Here we give the volume per atom, elastic constant C44, elastic constant C33 and elastic constant C11 for 9 crystals of space group I4/mmm. These are calculated values, obtained with PBEsol in VASP.

```json
[
  {"crystal": "GaIn2N3", "volume per atom (Å³)": 11.6, "C44 (GPa)": 133.1, "C33 (GPa)": 286.40, "C11 (GPa)": 350.63},
  {"crystal": "Hf2Cu", "volume per atom (Å³)": 18.0, "C44 (GPa)": 76.8, "C33 (GPa)": 175.95, "C11 (GPa)": 218.77},
  {"crystal": "AlO", "volume per atom (Å³)": 12.8, "C44 (GPa)": 45.1, "C33 (GPa)": 205.62, "C11 (GPa)": 176.76},
  {"crystal": "InO", "volume per atom (Å³)": 18.2, "C44 (GPa)": 22.1, "C33 (GPa)": 168.69, "C11 (GPa)": 111.45},
  {"crystal": "Li2PdH4", "volume per atom (Å³)": 9.0, "C44 (GPa)": 5.0, "C33 (GPa)": 69.22, "C11 (GPa)": 92.34},
  {"crystal": "BaLi2Se2", "volume per atom (Å³)": 22.2, "C44 (GPa)": 21.7, "C33 (GPa)": 71.73, "C11 (GPa)": 89.31},
  {"crystal": "Rb2MgF4", "volume per atom (Å³)": 16.1, "C44 (GPa)": 14.4, "C33 (GPa)": 76.82, "C11 (GPa)": 87.50},
  {"crystal": "KO2", "volume per atom (Å³)": 16.2, "C44 (GPa)": 2.4, "C33 (GPa)": 94.84, "C11 (GPa)": 42.61},
  {"crystal": "Rb2Li2Br2O", "volume per atom (Å³)": 23.5, "C44 (GPa)": 5.8, "C33 (GPa)": 28.84, "C11 (GPa)": 36.12}
]
```

In this set, a higher elastic constant C44 generally comes with a higher elastic constant C11, although the relation is not strict. Compare Rb2MgF4 and Li2PdH4. The elastic constant C44 of Rb2MgF4 (14.4 GPa) is higher than that of Li2PdH4 (5.0 GPa), but the elastic constant C11 of Rb2MgF4 (87.50 GPa) is lower than that of Li2PdH4 (92.34 GPa).